Calculated volume per atom and density of crystals of two elements

The values in this table come from rSCAN calculations in GPAW and cover the volume per atom and density of 13 crystals of two elements. The mean atomic mass in the table follows from the formula and is not a calculated result.

```
crystal,structure,volume per atom (Å³),density (g/cm³),mean atomic mass (u)
BiSb,zinc blende,44.889,6.117,165.37
SrMg3,Fm-3m,28.480,2.340,40.13
SiGe3,P3m1,22.105,4.619,61.49
GaAs,rock salt,18.910,6.351,72.32
Li2Pt,P6_3/mmc,13.621,8.491,69.65
HfNi2,cubic Laves,13.467,12.161,98.63
Cu2Ir,CdI2 type,12.698,13.918,106.44
CoSi2,fluorite,12.578,5.065,38.37
HfN,rock salt,11.562,13.823,96.25
SiC,wurtzite,10.348,3.217,20.05
SiC,P6_3mc,10.329,3.223,20.05
HfB2,P6/mmm,9.880,11.211,66.70
LiH,rock salt,8.023,0.823,3.97
```

The density ranges from 0.823 g/cm³ for LiH to 13.918 g/cm³ for Cu2Ir. In general, the density rises with the mean atomic mass, although not in every case. The tendency does not hold between BiSb and HfN: the mean atomic mass is 165.37 u for BiSb and 96.25 u for HfN, but the density is 6.117 g/cm³ for BiSb and 13.823 g/cm³ for HfN, so BiSb has the lower density. BiSb is less dense than HfN even though its atoms are heavier on average. They occupy more space (44.889 Å³ per atom against 11.562 Å³), and that explains the result. The comparison of SrMg3 with SiC (P6_3mc) gives another counterexample. Although SrMg3 has the higher mean atomic mass of the two (40.13 u against 20.05 u), its density is lower than that of SiC (P6_3mc), at 2.340 g/cm³ against 3.223 g/cm³. The heavier atoms of SrMg3 would on their own raise the density, but the volume per atom of SrMg3, 28.480 Å³, exceeds that of SiC (P6_3mc), 10.329 Å³, by enough to make SrMg3 the less dense crystal.